The 8 films that contain sulfur in the table below are compared by their work function and maximum atomic spin moment. Every entry is a calculated value, obtained with LDA as implemented in SIESTA 5.4.2. The geometries were not optimised in these calculations but taken from an earlier relaxation with PBEsol.

| crystal | crystal structure | film | work function (eV) | max. spin moment of an atom (μB) |
|---|---|---|---|---|
| Fe3Se2S(10-10) | – | 10 Å, S at the surface | 5.2 | 2.390 |
| ZnCoSO(11-20) | P3m1 | 6.9 Å | 5.1 | 2.382 |
| Fe3Te4S2(010) | – | 9 Å, S at the surface | 5.1 | 0.001 |
| CrAgS2(11-20) | R3m | 5.2 Å | 5.1 | 3.113 |
| GaMo4S8(001) | F-43m | 4.8 Å | 4.9 | 0.000 |
| NaCrS2(11-20) | P-3m1 | 7.0 Å | 4.1 | 2.854 |
| Sr2CoCu2S2O2(100) | I4/mmm | 7.6 Å | 4.1 | 2.161 |
| KCrS2(11-20) | R-3m | 3.6 Å | 3.2 | 2.952 |

The work function ranges from 3.2 eV for KCrS2(11-20) to 5.2 eV for Fe3Se2S(10-10). In this table, the maximum atomic spin moment and the work function show no clear relation to each other. Those 3 crystals that contain chromium average 4.1 eV in work function, while the remaining ones average 4.9 eV.